## Table of band gap and volume per atom for crystals that contain oxygen

The 15 crystals that contain oxygen in the table below were calculated with PBEsol in the unnamed code, and for each we give the band gap and volume per atom.

| crystal | structure | band gap (eV) | volume per atom (Å³) |
|---|---|---|---|
| MgTiO3 | C2/m | 2.8 | 10.4 |
| Zr3TiO8 | Pm-3m | 1.7 | 10.4 |
| TiO | C2/m | 0.0 | 10.4 |
| LiNbO3 | R-3c | 2.6 | 10.6 |
| HfTi2VO8 | P-1 | 0.0 | 10.7 |
| Sc2O3 | Pna2_1 | 4.2 | 12.2 |
| GdY3Cu2O8 | Amm2 | 0.0 | 12.2 |
| BaSrZrPdO6 | F-43m | 1.3 | 13.1 |
| ZrHfTi2O8 | Cm | 3.4 | 13.2 |
| Sr3ZrHfRuO9 | P3m1 | 0.0 | 13.2 |
| ZrTiSn2O6 | R3m | 2.1 | 13.3 |
| ZrSnO3 | R3m | 2.7 | 14.5 |
| ZnCd5O6 | R32 | 0.0 | 14.5 |
| YInCdO4 | R3m | 1.0 | 15.0 |
| TaVO5 | Cmmm | 0.0 | 17.1 |

With a nearly equal volume per atom (13.1 Å³ versus 13.2 Å³), BaSrZrPdO6 and ZrHfTi2O8 still have a markedly different band gap, 1.3 eV versus 3.4 eV. The volume per atom and the band gap vary largely independently of each other across the table. The mean volume per atom is 11.4 Å³ among the 6 entries that contain titanium and 13.6 Å³ among those that do not.